## Band gap and lattice parameter a in crystals of space group I-42m, calculated values

The table lists the band gap and lattice parameter a of 17 crystals of space group I-42m, calculated with PBEsol in ABINIT.

| crystal | band gap (eV) | a (Å) |
|---|---|---|
| AlGa2InP4 | 1.43 | 5.5499 |
| Zr2HfTiO8 | 3.44 | 5.0119 |
| Ga4SbAs3 | 0.16 | 5.7773 |
| Ga4AsPN2 | 0.00 | 5.0380 |
| SrMgTi2O6 | 2.31 | 5.3159 |
| Ga3InP4 | 1.31 | 5.5525 |
| TiAg4S4 | 1.21 | 5.9061 |
| BaSrZr2O6 | 3.54 | 5.8109 |
| AlGa3P4 | 1.48 | 5.4513 |
| In4SbAs3 | 0.00 | 6.1986 |
| Al4SbAs3 | 1.03 | 5.8000 |
| Ga4Bi2SbP | 0.00 | 6.0343 |
| AlGa2InAs4 | 0.47 | 5.7655 |
| Cu2AgAsSe4 | 0.00 | 5.7347 |
| Cu2AgSbSe4 | 0.00 | 5.7797 |
| Ba6SiGeO10 | 3.21 | 7.2543 |
| KTi2BiO6 | 2.16 | 5.4337 |

The band gap and the lattice parameter a vary here without a clear connection. The 5 crystals that contain oxygen have a mean band gap of 2.93 eV. The others average 0.59 eV.